Listed below are 16 crystals of space group F-43m that contain oxygen together with their net spin moment per atom, lattice parameter a and band gap, as calculated with PBEsol in VASP.

| crystal | net moment per atom (μB) | a (Å) | band gap (eV) |
|---|---|---|---|
| NaLaTaFeO6 | 0.100 | 7.6775 | 0.0 |
| SrCaNbFeO6 | 0.100 | 7.6876 | 0.0 |
| KLaNbRuO6 | 0.061 | 7.8855 | 0.0 |
| KLaTaFeO6 | 0.471 | 7.9022 | 0.0 |
| BaMnWSiO6 | 0.383 | 7.9257 | 0.0 |
| BaNiWSnO6 | 0.200 | 7.9464 | 1.0 |
| SrCaScReO6 | 0.069 | 7.9551 | 0.0 |
| CaFePbBiO6 | 0.289 | 8.0807 | 0.0 |
| ZnAl4CuO8 | 0.071 | 8.0925 | 0.0 |
| MgAl4CuO8 | 0.071 | 8.0969 | 0.0 |
| Mn4ZnCuO8 | 0.644 | 8.1409 | 0.0 |
| Mn5ZnO8 | 0.244 | 8.1684 | 0.0 |
| BaSrFeBiO6 | 0.295 | 8.1849 | 0.0 |
| Al4CdCuO8 | 0.071 | 8.2533 | 0.0 |
| CoCuRh4O8 | 0.251 | 8.4476 | 0.0 |
| BaSrPrSbO6 | 0.200 | 8.5063 | 0.0 |

In this set, no crystal exceeds BaSrPrSbO6 in lattice parameter a (8.5063 Å), and none falls below NaLaTaFeO6 (7.6775 Å). In this table, the lattice parameter a and the net spin moment per atom show no clear relation to each other. For the 3 crystals that contain lanthanum, the lattice parameter a averages 7.8217 Å. The other crystals in the table average 8.1143 Å. Although Mn4ZnCuO8 and Mn5ZnO8 share nearly the same lattice parameter a (8.1409 Å versus 8.1684 Å), they differ clearly in net spin moment per atom, at 0.644 μB and 0.244 μB.